For this entry we calculated the band gaps of 7 crystals that contain boron, using HSE06@PBE as implemented in GPAW. The crystal structures were relaxed beforehand with PBEsol, not with the method used for these values. Unlike the other columns, the mean atomic mass is simply worked out from the formula.

| crystal | structure | band gap (eV) | mean atomic mass (u) |
|---|---|---|---|
| AlBP2 | Cm | 1.228 | 25 |
| In2BN3 | P3m1 | 1.273 | 47 |
| In5B3N8 | Cmm2 | 1.384 | 45 |
| B4PN3 | Cm | 2.165 | 15 |
| Al2B3N5 | C2 | 4.636 | 16 |
| NaBH4 | P4_2/nmc | 7.399 | 6 |
| NaBH4 | Cmcm | 7.849 | 6 |

Where the mean atomic mass is higher, the band gap is usually smaller. For In2BN3 and AlBP2 the rule breaks down. The mean atomic mass is 47 u for In2BN3 and 25 u for AlBP2, while the band gap is 1.273 eV for In2BN3 and 1.228 eV for AlBP2, so the band gap of In2BN3 is larger. No crystal in the table has a band gap above that of NaBH4 (Cmcm) (7.849 eV) or below that of AlBP2 (1.228 eV).